vdW-DF-cx calculations with VASP were performed for 10 crystals with the wurtzite structure, and the resulting lattice parameter c and minimum direct gap are given in the table. Mean atomic masses were obtained from the formulae rather than from the calculations.

```json
[
  {"crystal": "MgS", "mean atomic mass (u)": 28, "c (Å)": 6.4442, "minimum direct gap (eV)": 3.43},
  {"crystal": "MgSe", "mean atomic mass (u)": 52, "c (Å)": 6.8144, "minimum direct gap (eV)": 2.62},
  {"crystal": "MgTe", "mean atomic mass (u)": 76, "c (Å)": 7.4488, "minimum direct gap (eV)": 2.48},
  {"crystal": "AlP", "mean atomic mass (u)": 29, "c (Å)": 6.3578, "minimum direct gap (eV)": 2.43},
  {"crystal": "ZnS", "mean atomic mass (u)": 49, "c (Å)": 6.2420, "minimum direct gap (eV)": 2.15},
  {"crystal": "AlAs", "mean atomic mass (u)": 51, "c (Å)": 6.6114, "minimum direct gap (eV)": 1.77},
  {"crystal": "CdS", "mean atomic mass (u)": 72, "c (Å)": 6.7564, "minimum direct gap (eV)": 1.09},
  {"crystal": "ZnO", "mean atomic mass (u)": 41, "c (Å)": 5.2438, "minimum direct gap (eV)": 0.75},
  {"crystal": "SiGe", "mean atomic mass (u)": 50, "c (Å)": 6.4968, "minimum direct gap (eV)": 0.40},
  {"crystal": "SiSn", "mean atomic mass (u)": 73, "c (Å)": 7.0069, "minimum direct gap (eV)": 0.15}
]
```

A broad positive correlation between lattice parameter c and mean atomic mass is observed, with a larger lattice parameter c mostly going together with a higher mean atomic mass. This tendency is not followed by MgS and ZnS. Although the lattice parameter c of MgS is larger (6.4442 Å against 6.2420 Å), its mean atomic mass of 28 u is lower than the 49 u of ZnS. Although the lattice parameters c of MgS and SiGe are almost equal, at 6.4442 Å and 6.4968 Å, their mean atomic masses differ markedly, at 28 u and 50 u. With 7.4488 Å, the lattice parameter c of MgTe is the largest in the set. The smallest lattice parameter c, 5.2438 Å, is calculated for ZnO. The lattice parameter c increases monotonically in the series MgS 6.4442 Å, MgSe 6.8144 Å, MgTe 7.4488 Å, which differs only in one element taken from successive periods of the same group.